## Calculated maximum shift of a host atom, outward shift of the neighbours, defect formation energy and density of states near the Fermi level for zirconium vacancies

I ran r2SCAN calculations in VASP for 9 zirconium vacancies. The table gives their maximum shift of a host atom, outward shift of the neighbours, defect formation energy and density of states near the Fermi level.

```
crystal	crystal structure	defect	max. shift of a host atom (Å)	mean outward shift of neighbours (Å)	defect formation energy (eV)	DOS within 0.4 eV of the Fermi level (states/eV per atom)
ZrZn2	cubic Laves	Zr vacancy, cell of 23 atoms	0.227	0.0	1.569	0.7
ZrW2	cubic Laves	Zr vacancy, cell of 23 atoms	0.014	0.0	6.269	0.7
Zr2TaC	P6_3/mmc	Zr vacancy, cell of 31 atoms	0.180	0.1	4.581	0.7
Zr3N2	R-3c	Zr vacancy, cell of 29 atoms	0.240	0.2	1.415	0.5
CaLi2ZrAs4	P4mm	Zr vacancy, cell of 31 atoms	0.133	0.0	5.288	0.4
ZrTiNO	R3m	Zr vacancy, cell of 27 atoms	0.173	0.1	0.352	0.4
Zr3TiC4	Pm-3m	Zr vacancy, cell of 31 atoms	0.103	0.1	9.456	0.2
Zr5CN4	C2/m	Zr vacancy (next to 6 N), cell of 29 atoms	0.156	0.1	2.944	0.2
Zr2HfCN2	P3m1	Zr vacancy (next to 3 C and 3 N), cell of 23 atoms	0.137	0.1	4.741	0.2
```

Crystals with a higher defect formation energy mostly have a smaller maximum shift of a host atom. It is a tendency, not a strict rule. The Zr vacancy in ZrZn2 is one case that doesn't fit. Its defect formation energy of 1.569 eV is higher than the 0.352 eV of the Zr vacancy in ZrTiNO. Its maximum shift of a host atom of 0.227 Å is larger than the 0.173 Å of the Zr vacancy in ZrTiNO.

The Zr vacancy in Zr3TiC4 has the highest defect formation energy in the table, at 9.456 eV. The Zr vacancy in ZrTiNO has the lowest, at 0.352 eV. For the 4 crystals that contain nitrogen, I get a mean defect formation energy of 2.363 eV. The remaining ones give 5.433 eV. The defects carry no charge. Their energies count atoms as exchanged with the pure elements.